# Calculated volume per atom and band gap for crystals of space group Immm

I calculated the volume per atom and band gap of 9 crystals of space group Immm with HSE06, using VASP, and collected the results in the following table. The mean atomic mass followed from the formula and was therefore not one of the calculated results.

\begin{tabular}{lrrr}
\hline
crystal & mean atomic mass (u) & volume per atom (Å³) & band gap (eV) \\
\hline
SrS2 & 50.58 & 26.719 & 1.743 \\
TiSn3O8 & 44.33 & 11.625 & 3.816 \\
HfPb3O8 & 77.34 & 13.461 & 1.535 \\
Ti3SnO8 & 32.53 & 10.758 & 3.416 \\
CaS2 & 34.73 & 23.525 & 1.285 \\
GaO & 42.86 & 13.534 & 3.011 \\
SrCa2Te3 & 91.76 & 34.199 & 2.371 \\
BaS2 & 67.15 & 30.480 & 2.101 \\
Ba3Se2S & 100.33 & 35.222 & 2.908 \\
\hline
\end{tabular}

Crystals with a higher mean atomic mass tended to have a larger volume per atom as well. TiSn3O8 and CaS2 went against this. With 44.33 u, TiSn3O8 had a higher mean atomic mass than CaS2, which had 34.73 u. Even so, the volume per atom of TiSn3O8, 11.625 Å³, was smaller than that of CaS2, 23.525 Å³. Splitting the table into the 4 crystals that contain oxygen and the rest gave a mean volume per atom of 12.345 Å³ for the first group and 30.029 Å³ for the second. The volume per atom increased steadily along the series CaS2 23.525 Å³, SrS2 26.719 Å³, BaS2 30.480 Å³, in which one element moved down its group. Ba3Se2S came out with the largest volume per atom, 35.222 Å³, and Ti3SnO8 with the smallest volume per atom, 10.758 Å³.